Calculated elastic constant C44, Poisson's ratio, elastic constant C33 and transverse speed of sound for crystals that contain oxygen

The table below covers 15 crystals that contain oxygen and gives the elastic constant C44, Poisson's ratio, elastic constant C33 and transverse speed of sound of each. SevenNet-l3i5 calculations in SevenNet supply every value. Calculations of this kind cannot tell whether every crystal here can be made. Some of them exist only on paper.

| crystal | C44 (GPa) | Poisson's ratio | C33 (GPa) | transverse speed of sound (km/s) |
|---|---|---|---|---|
| SrMnTeO6 (P312) | 34 | 0.2958 | 103.1 | 2.93 |
| ZnCdGeSnO6 (R3) | 21 | 0.3719 | 186.1 | 2.49 |
| BaSrIrO4 (I4mm) | 39 | 0.3073 | 195.7 | 2.57 |
| LiLaTi2O6 (P4/mmm) | 67 | 0.3022 | 300.0 | 4.14 |
| Ba2CeNbO6 (P4/mmm) | 47 | 0.2943 | 229.7 | 3.09 |
| Zr4HfO10 (R-3m) | 141 | 0.3202 | 318.8 | 3.74 |
| Rb3As5O9 (P31m) | 5 | 0.3124 | 29.6 | 1.31 |
| BaSr2HfTi2O9 (P-3m1) | 97 | 0.2557 | 280.3 | 3.92 |
| Ga3InCd2O8 (R-3m) | 44 | 0.3491 | 278.0 | 2.80 |
| MgAlInO4 (R3m) | 64 | 0.3208 | 248.2 | 3.60 |
| ScIn3O6 (R3) | 61 | 0.3264 | 205.7 | 3.13 |
| Al2O3 (R-3c) | 128 | 0.2432 | 447.6 | 6.05 |
| KNaNb2O6 (R3) | 11 | 0.4044 | 182.8 | 2.28 |
| Sc3GaO6 (R-3) | 60 | 0.2866 | 198.3 | 4.12 |
| SrTiO3 (R3m) | 25 | 0.3455 | 208.9 | 2.90 |

The transverse speed of sound and the Poisson's ratio tend to move in opposite directions: a higher transverse speed of sound usually comes with a lower Poisson's ratio. Compare Zr4HfO10 with SrMnTeO6: Zr4HfO10 has a higher transverse speed of sound (3.74 km/s against 2.93 km/s), and still its Poisson's ratio is higher (0.3202 against 0.2958). The table's highest Poisson's ratio belongs to KNaNb2O6 (0.4044), its lowest to Al2O3 (0.2432). Averaged over the 3 crystals that contain barium, the Poisson's ratio comes to 0.2858. The other crystals give a mean of 0.3232.